Calculated formation energy and band gap of crystals of space group P4mm that contain oxygen

The calculations used PBE as implemented in VASP 6.6.1. They were carried out for 11 crystals of space group P4mm that contain oxygen. The table gives the resulting formation energy and band gap. Unlike the other columns, the mean atomic mass is fixed by the formula.

| crystal | formation energy (eV/atom) | mean atomic mass (u) | band gap (eV) |
|---|---|---|---|
| Zr2Ge2TeO | -0.9866 | 78.55 | 0.000 |
| MnIrBi2O6 | -0.9940 | 76.11 | 0.000 |
| YCd4SbSO3 | -1.0181 | 74.04 | 0.000 |
| SnPbO3 | -1.3702 | 74.78 | 0.858 |
| NaNbBi2O6 | -1.7449 | 62.98 | 1.463 |
| BaCaSn2O6 | -2.1273 | 51.08 | 0.651 |
| TiNbMo2O10 | -2.3608 | 35.19 | 0.000 |
| K3TaNb2O9 | -2.5961 | 41.87 | 1.513 |
| SrTi2SnO6 | -2.7047 | 39.81 | 1.188 |
| KYTaAlO6 | -2.8985 | 43.19 | 1.834 |
| Ca2ZrHfO6 | -3.2597 | 44.59 | 3.547 |

The table shows a tendency. A larger band gap usually comes with a lower formation energy. SnPbO3 does not fit this pattern when set beside TiNbMo2O10. Its band gap is larger, 0.858 eV against 0.000 eV. Its formation energy is higher, -1.3702 eV/atom against -2.3608 eV/atom. The band gaps here come from PBE. They are usually smaller than measured band gaps.